This section reports the mean nearest-neighbour distance and density of 14 crystals with the antifluorite structure. The values were calculated with MACE, using MACE-MPA-0.

| crystal | mean nearest-neighbour distance (Å) | density (g/cm³) |
|---|---|---|
| Rb2S | 3.39 | 2.818 |
| Hg2Sn | 3.07 | 9.707 |
| Na2Se | 2.96 | 2.590 |
| Rb2O | 2.96 | 3.905 |
| Ag2Te | 2.91 | 7.508 |
| Na2S | 2.85 | 1.819 |
| Ag2Sn | 2.85 | 7.831 |
| K2O | 2.82 | 2.266 |
| Cd2Pt | 2.79 | 10.424 |
| Ti2Pt | 2.65 | 8.466 |
| Ga2Cu | 2.54 | 6.719 |
| Be2Sn | 2.48 | 4.826 |
| Cu2O | 2.24 | 6.854 |
| Be2C | 1.85 | 2.571 |

The mean nearest-neighbour distances range from 1.85 Å for Be2C to 3.39 Å for Rb2S. No clear relation between density and mean nearest-neighbour distance is apparent in this table. For Na2Se and Be2C, the densities agree closely (2.590 g/cm³ and 2.571 g/cm³), while the mean nearest-neighbour distance is 2.96 Å for the first and 1.85 Å for the second.